The numbers below are calculated, not measured: minimum direct gaps for 8 crystals of space group Amm2, obtained with PBE0 in VASP 6.6.1. The crystal structures were relaxed beforehand with PBE, not with the method used for these values. The mean atomic mass is listed for reference. It is fixed by the composition, not computed.

\begin{tabular}{lrr}
\hline
crystal & mean atomic mass (u) & minimum direct gap (eV) \\
\hline
Ca3Ti2SnO9 & 32 & 5.35 \\
Ba3Ti2SnO9 & 51 & 4.76 \\
HfGeO3 & 60 & 4.90 \\
ZrHf3O8 & 63 & 6.86 \\
Al4SbAs3 & 57 & 2.22 \\
SiGe & 50 & 1.80 \\
SnPbO3 & 75 & 4.30 \\
ZrTiPb2O6 & 65 & 4.35 \\
\hline
\end{tabular}

There is no clear trend linking minimum direct gap and mean atomic mass among the entries here. Of all the entries, SiGe has the smallest minimum direct gap (1.80 eV), while ZrHf3O8 has the largest (6.86 eV). These numbers do not show which of the crystals can be made. Some of them have so far only been described on paper.